For 9 crystals of four elements, we calculated the bulk modulus and minimum direct gap with PBEsol in VASP 6.6.1, and the results are listed in the table.

\begin{tabular}{lrrr}
\hline
crystal & structure & bulk modulus (GPa) & minimum direct gap (eV) \\
\hline
AlGaAg2O4 & P-3m1 & 163.0 & 2.284 \\
NaTa2AgO6 & Amm2 & 213.3 & 2.175 \\
ZnCdGe2O6 & R3 & 156.2 & 2.041 \\
Al3InAs2P2 & Pm & 74.4 & 1.435 \\
HfGeSn2O8 & Pmmm & 205.1 & 1.230 \\
Al3CuAs2Se2 & P-4m2 & 72.7 & 0.927 \\
Mg3Cd3Te5Se & P3m1 & 40.2 & 0.706 \\
NaLiHgTe2 & P-4m2 & 30.0 & 0.326 \\
AlGaInAs3 & P3m1 & 63.7 & 0.162 \\
\hline
\end{tabular}

A larger minimum direct gap usually goes with a higher bulk modulus in this table. This is a tendency, and it has exceptions. The tendency does not hold everywhere. Take ZnCdGe2O6 and HfGeSn2O8: ZnCdGe2O6 has the larger minimum direct gap, 2.041 eV against 1.230 eV, but its bulk modulus of 156.2 GPa is lower than the 205.1 GPa of HfGeSn2O8.

Of all the crystals listed, AlGaAg2O4 has the largest minimum direct gap (2.284 eV) and AlGaInAs3 the smallest (0.162 eV). It helps to group the crystals. Those that contain oxygen, 4 in all, have a mean minimum direct gap of 1.932 eV, while the others come to 0.711 eV.

Not every crystal in this list is necessarily one that can be made. Calculations like these do not decide that, and some of the crystals exist only on paper.